# Volumes per atom for a set of crystals with the fluorite structure

We calculated the volumes per atom of 9 crystals with the fluorite structure. The method was BLYP, and the program was VASP. The results fill the table below. Unlike the other values, the mean atomic mass is fixed by the formula alone.

```
crystal  mean atomic mass (u)  volume per atom (Å³)
PbO2                     79.7                 13.85
SnO2                     50.2                 11.78
ZrO2                     41.1                 11.51
RhO2                     45.0                 10.28
NiSi2                    38.3                 14.28
CdF2                     50.1                 13.98
HfO2                     70.2                 11.20
CaF2                     26.0                 14.28
PbF2                     81.7                 18.57
```

At the top for volume per atom stands PbF2, with 18.57 Å³. At the bottom stands RhO2, with 10.28 Å³. In this set, the mean atomic mass does not track the volume per atom. The two seem unrelated. 5 crystals in the table contain oxygen. Their mean volume per atom is 11.72 Å³. For the rest, it is 15.28 Å³.